Table 1 lists the volume per atom and formation energy of 14 crystals that contain hafnium, calculated at the PBEsol level with GPAW 26.7.0. From the formula alone, the mean atomic mass is fixed, so it is not a computed result.

```
crystal              volume per atom (Å³)  formation energy (eV/atom)  mean atomic mass (u)
HfSi2N4 (I-42d)                      10.4                     -1.2262                    42
MgHf2B6 (R-3m)                        9.7                     -0.7029                    50
HfSn3O8 (C2/m)                       12.2                     -2.1842                    55
Hf2TiV2N5 (Immm)                     10.0                     -1.5327                    58
HfSnO4 (P-4m2)                       11.2                     -2.5661                    60
ZrHfCo4Si3Ge (Amm2)                  13.4                     -0.7664                    66
ZrHfAl2Ni2 (P-62m)                   15.4                     -0.6646                    74
ZrHfN2 (Pmmn)                        11.6                     -1.8907                    74
Hf2TiN2O (I4/mmm)                    10.9                     -2.0420                    75
Hf5NbC2N4 (P-3m1)                    11.5                     -1.5578                    89
HfFe2 (cubic Laves)                  13.7                     -0.3764                    97
Hf3TiMo8 (P-4m2)                     17.3                     -0.1206                   113
HfNb3 (P-6m2)                        18.7                      0.2988                   114
HfTa6NbC4 (Cm)                       13.9                     -0.6410                   117
```

A higher mean atomic mass is, for most entries, accompanied by a larger volume per atom. One departure from this trend involves Hf2TiN2O and HfSn3O8: although the mean atomic mass of Hf2TiN2O is higher (75 u versus 55 u), its volume per atom, 10.9 Å³, is smaller than that of HfSn3O8, 12.2 Å³.